We calculate the distance to the site's neighbours and change in volume per atom of 8 point defects in crystals that contain silicon with PBEsol, using CP2K 2026.2, and collect the results in the table below.

```json
[
  {"crystal": "Si2Ge3Sn", "crystal structure": "P3m1", "defect": "B-doped, cell of 36 atoms", "mean distance to neighbours (Å)": 2.1755, "change in volume (%)": -2.7},
  {"crystal": "PdPt3Si2Ge2", "crystal structure": "Pm", "defect": "25% Al", "mean distance to neighbours (Å)": 2.6640, "change in volume (%)": -1.1},
  {"crystal": "SiGeSn", "crystal structure": "Pmm2", "defect": "12.5% In", "mean distance to neighbours (Å)": 2.7268, "change in volume (%)": -0.5},
  {"crystal": "Si3Pb", "crystal structure": "R3m", "defect": "P-doped, cell of 28 atoms", "mean distance to neighbours (Å)": 2.5642, "change in volume (%)": -0.2},
  {"crystal": "Co3NiSi8", "crystal structure": "Pmmm", "defect": "Fe-doped, cell of 24 atoms", "mean distance to neighbours (Å)": 2.2994, "change in volume (%)": 0.3},
  {"crystal": "Si", "crystal structure": "diamond", "defect": "Mo-doped, cell of 54 atoms", "mean distance to neighbours (Å)": 2.4325, "change in volume (%)": 0.4},
  {"crystal": "Si11Ge", "crystal structure": "P-4m2", "defect": "9.09% Al", "mean distance to neighbours (Å)": 2.4884, "change in volume (%)": 2.3},
  {"crystal": "Si5GeC4", "crystal structure": "I-4m2", "defect": "12.5% P", "mean distance to neighbours (Å)": 2.2416, "change in volume (%)": 7.9}
]
```

In this table the change in volume per atom and the distance to the site's neighbours show no clear relation. SiGeSn with 12.5% In gives the largest distance to the site's neighbours, 2.7268 Å. At the other end, B-doped Si2Ge3Sn gives 2.1755 Å.